### Films with (010) faces: mean nearest-neighbour distance, band gap and surface energy

The table below lists the mean nearest-neighbour distance, band gap and surface energy of 12 films with (010) faces. I calculate all values with PBEsol in VASP.

| crystal | crystal structure | film | mean nearest-neighbour distance (Å) | band gap (eV) | surface energy (J/m²) |
|---|---|---|---|---|---|
| PtIrSiGe(010) | P2_1/m | 7.2 Å | 2.3772 | 0.0 | 1.9 |
| ZrO2(010) | Pnma | 5.1 Å | 2.0041 | 3.6 | 1.7 |
| HfTiRuN3(010) | Imm2 | 6.2 Å | 2.0248 | 0.0 | 1.3 |
| CrSb2(010) | Pnnm | 13.5 Å | 2.6760 | 0.0 | 1.1 |
| Ba2Bi2Se3O2(010) | C2/m | 6.2 Å | 2.4402 | 0.0 | 0.8 |
| Al2Ga4Sb3As3(010) | Cm | 12.5 Å | 2.5053 | 0.6 | 0.6 |
| MgZn2CdS4(010) | Cm | 5.9 Å | 2.3190 | 2.6 | 0.5 |
| Al2Se3(010) | Cc | 13.4 Å | 2.3634 | 1.9 | 0.4 |
| Bi2Sb2Te3Se3(010) | C2/m | 8.4 Å | 2.7224 | 0.6 | 0.4 |
| Cd3Se2S(010) | Imm2 | 6.4 Å | 2.5410 | 1.6 | 0.4 |
| InAgBi(010) | Imm2 | 8.4 Å | 2.9392 | 0.0 | 0.3 |
| MgCdHgTe3(010) | Imm2 | 9.2 Å | 2.7626 | 1.3 | 0.3 |

The mean surface energy is 0.4 J/m² among the crystals that contain cadmium (there are 3) and 0.9 J/m² among the others. The surface energy and the mean nearest-neighbour distance mostly run against each other. A higher surface energy usually comes with a smaller mean nearest-neighbour distance. CrSb2(010) and Al2Se3(010) go against this: CrSb2(010) has the higher surface energy (1.1 J/m² against 0.4 J/m²), yet its mean nearest-neighbour distance is larger, 2.6760 Å against 2.3634 Å.